The table lists the density of states near the Fermi level and maximum atomic spin moment of 14 films with (001) faces, calculated with PBEsol in FLEUR MaX-R8.1. The geometries were taken from earlier relaxations with PBE.

```
crystal	crystal structure	film	DOS within 0.2 eV of the Fermi level (states/eV per atom)	max. spin moment of an atom (μB)
FeRh2(001)	–	12 Å, Fe at the surface	1.5	3.05
FeReMo(001)	–	13 Å, Re at the surface	1.0	2.28
Ti2Fe3(001)	–	7 Å, Ti at the surface	1.2	2.77
Nb5Fe2(001)	–	12 Å, Fe at the surface	1.5	2.24
FeWMo(001)	–	13 Å, W at the surface	0.9	2.13
FeMo2(001)	–	13 Å, Mo at the surface	0.9	2.23
NiRh2(001)	–	12 Å, Ni at the surface	1.7	0.71
Mn2Fe3(001)	–	7 Å, Mn at the surface	1.1	3.45
Fe2Ni(001)	I4/mmm	11.1 Å	1.0	2.83
Co2Cu(001)	C2/m	11.3 Å	1.0	1.82
Fe3Co2(001)	–	7 Å, Co at the surface	1.0	2.57
Fe2Ni3(001)	–	13 Å, Ni at the surface	1.0	2.73
Co2Ru3(001)	–	10 Å, Co at the surface	1.7	1.44
Fe5Ru2(001)	–	10 Å, Ru at the surface	1.0	2.51
```

A clear trend of the maximum atomic spin moment with the density of states near the Fermi level is not found for these crystals. Separating the 11 crystals that contain iron from the others gives mean maximum atomic spin moments of 2.62 μB and 1.32 μB, respectively. The maximum atomic spin moment ranges from 0.71 μB for NiRh2(001) to 3.45 μB for Mn2Fe3(001).